The unnamed code was used with r2SCAN to calculate the substitution energy and gap between filled and empty levels of the 13 point defects in crystals that contain oxygen tabulated below.

```
crystal    crystal structure                      defect  substitution energy (eV)  gap between filled and empty levels (eV)
LaGaO3                  R-3c  Ge-doped, cell of 30 atoms                     3.013                                     0.000
LaSbO4                  Pbcn  Ta-doped, cell of 48 atoms                    -5.515                                     3.920
TiO2                    I4/m  Nb-doped, cell of 36 atoms                     1.213                                     0.000
PbTiO3                  P4mm  Sc-doped, cell of 40 atoms                    -3.793                                     0.000
BiFeO3                   R3c  Zn-doped, cell of 30 atoms                     1.159                                     0.000
ZrSO                  P4/nmm  Lu-doped, cell of 24 atoms                     0.707                                     0.000
WO3                   P4/ncc  Te-doped, cell of 32 atoms                     6.256                                     1.373
Mg3Nb6O11              P-3m1  Zr-doped, cell of 40 atoms                    -0.616                                     0.000
Ca2SnO4                 Pbam   C-doped, cell of 56 atoms                     8.756                                     1.662
Al4Bi2O9                Pbam  Zn-doped, cell of 30 atoms                     6.363                                     0.000
Sr2NbAlO6              Fm-3m  Ga-doped, cell of 40 atoms                     3.284                                     3.559
SrTiO3      cubic perovskite   Y-doped, cell of 40 atoms                     3.613                                     0.000
ZnSiO3                  Imm2   N-doped, cell of 50 atoms                     4.404                                     1.573
```

Across the set, substitution energy ranges from -5.515 eV for Ta-doped LaSbO4 to 8.756 eV for C-doped Ca2SnO4. There is no discernible trend connecting gap between filled and empty levels with substitution energy in this set.

The pure elements serve as the source and sink of exchanged atoms, and all defects are neutral.